The table below lists net spin moment per atom and formation energy for 15 crystals that contain tin, all calculated with PBE+U in VASP 6.6.1.

| crystal | net moment per atom (μB) | formation energy (eV/atom) |
|---|---|---|
| EuNb3W3Sn5 (R-3m) | 0.58 | -0.02 |
| EuMn6Ge2Sn4 (P6/mmm) | 0.51 | -0.12 |
| GdIr4Sn12 (Im-3) | 0.42 | -0.18 |
| Gd2Ni14Sn3 (R3m) | 0.73 | -0.26 |
| Gd2Co2Ni7Sn (Cmmm) | 0.87 | -0.28 |
| GdNiSn (Pnma) | 0.00 | -0.63 |
| TlNiSnO4 (P-3m1) | 0.00 | -1.05 |
| Mn3SnAs4O16 (Pm) | 0.54 | -1.81 |
| RbFeSnO4 (P31c) | 0.00 | -1.84 |
| CrGe2Sn7O20 (C2/m) | 0.07 | -2.05 |
| V2SnPbO7 (Ima2) | 0.00 | -2.11 |
| Ca2NiSn2O7 (P-42_1m) | 0.00 | -2.17 |
| Mn4SiSnO8 (I-4m2) | 0.00 | -2.24 |
| Ba2FeSn2O7 (P-42_1m) | 0.00 | -2.32 |
| LiNi2SnF9 (Cccm) | 0.00 | -2.56 |

Net spin moment per atom and formation energy tend to go up together here: where the net spin moment per atom is larger, the formation energy is mostly higher as well. CrGe2Sn7O20 and GdNiSn don't fit this. The net spin moment per atom of CrGe2Sn7O20 is larger (0.07 μB vs. 0.00 μB), but its formation energy of -2.05 eV/atom is lower than the -0.63 eV/atom of GdNiSn. Of all crystals in the table, EuNb3W3Sn5 has the highest formation energy (-0.02 eV/atom) and LiNi2SnF9 the lowest formation energy (-2.56 eV/atom).